**Volume per atom and density in crystals of space group Imm2**

The table holds calculated volume per atom and density. It covers 7 crystals of space group Imm2. The calculations used PBEsol in SIESTA 5.4.2. Mean atomic mass comes from the chemical formula alone, not from the calculations.

```
crystal     mean atomic mass (u)  volume per atom (Å³)  density (g/cm³)
Ta2AlRhO8                   51.6                10.692            8.021
Al2InSbAs2                  73.4                26.778            4.551
Mg4CdTe4S                   75.2                31.825            3.924
Si3Ge3Sn4                   77.7                26.874            4.801
Zn4CdTe4S                   91.6                28.014            5.432
Ge4Sn2Pb3C                 116.2                28.081            6.869
BaSrBi                     144.6                40.256            5.966
```

There is a positive tendency. Where the volume per atom is larger, the mean atomic mass is mostly higher too. Not every pair fits. For Mg4CdTe4S the volume per atom is 31.825 Å³ and the mean atomic mass is 75.2 u. For Zn4CdTe4S they are 28.014 Å³ and 91.6 u. The mean atomic mass of Mg4CdTe4S is lower, although its volume per atom is larger. The largest volume per atom belongs to BaSrBi, at 40.256 Å³. The smallest volume per atom belongs to Ta2AlRhO8, at 10.692 Å³.

A calculated result says nothing about synthesis. Some of these crystals are known only on paper.